# Crystals of two elements: calculated maximum zone-centre phonon frequency without LO shift and mean nearest-neighbour distance

For 15 crystals of two elements I calculated the maximum zone-centre phonon frequency without LO shift and mean nearest-neighbour distance with MACE-MPA-0, using MACE 0.3.16. The results are in the table. The mean atomic mass was derived from the formula rather than from the runs.

<table>
<tr><th>crystal</th><th>max. phonon at Γ, no LO shift (cm⁻¹)</th><th>mean atomic mass (u)</th><th>mean nearest-neighbour distance (Å)</th></tr>
<tr><td>TaNb (P4/nmm)</td><td>205</td><td>136.93</td><td>2.8734</td></tr>
<tr><td>Al2Co (P2/m)</td><td>405</td><td>37.63</td><td>2.4696</td></tr>
<tr><td>FeSi2 (P4/mmm)</td><td>459</td><td>37.34</td><td>2.3459</td></tr>
<tr><td>ZrO2 (I4_1/amd)</td><td>541</td><td>41.07</td><td>2.1067</td></tr>
<tr><td>Li3Sb (Fm-3m)</td><td>335</td><td>35.65</td><td>2.8403</td></tr>
<tr><td>Al5In (P2/m)</td><td>250</td><td>41.62</td><td>2.8451</td></tr>
<tr><td>Lu2O3 (P-3m1)</td><td>508</td><td>79.59</td><td>2.2158</td></tr>
<tr><td>MgIn2 (I4/mmm)</td><td>173</td><td>84.65</td><td>3.1923</td></tr>
<tr><td>SiGe (Pm)</td><td>402</td><td>50.36</td><td>2.3900</td></tr>
<tr><td>ScBi (rock salt)</td><td>176</td><td>126.97</td><td>3.0109</td></tr>
<tr><td>CuBi (NiAs type)</td><td>164</td><td>136.26</td><td>2.7159</td></tr>
<tr><td>NiCu4 (C2/m)</td><td>232</td><td>62.58</td><td>2.5310</td></tr>
<tr><td>CoRu (P2/m)</td><td>207</td><td>80.00</td><td>2.5519</td></tr>
<tr><td>CoCu2 (I4/mmm)</td><td>207</td><td>62.01</td><td>2.5044</td></tr>
<tr><td>RuGe2 (I4/mmm)</td><td>200</td><td>82.11</td><td>2.6783</td></tr>
</table>

Of all the crystals in the table, ZrO2 came out with the highest maximum zone-centre phonon frequency without LO shift, 541 cm⁻¹, while CuBi came out with the lowest maximum zone-centre phonon frequency without LO shift, 164 cm⁻¹. There was a general tendency for a higher maximum zone-centre phonon frequency without LO shift to go with a smaller mean nearest-neighbour distance. This did not hold for Li3Sb compared with CoCu2. With a higher maximum zone-centre phonon frequency without LO shift of 335 cm⁻¹ against 207 cm⁻¹, Li3Sb still had a larger mean nearest-neighbour distance, 2.8403 Å against 2.5044 Å. The comparison of TaNb with CuBi was one more case that did not follow the trend. The maximum zone-centre phonon frequency without LO shift was higher for TaNb, at 205 cm⁻¹ compared with 164 cm⁻¹ for CuBi, yet the mean nearest-neighbour distance of TaNb was larger, at 2.8734 Å compared with 2.7159 Å. I split the table into the 3 crystals that contain copper and the remainder. The mean maximum zone-centre phonon frequency without LO shift was 201 cm⁻¹ for the first group and 322 cm⁻¹ for the second.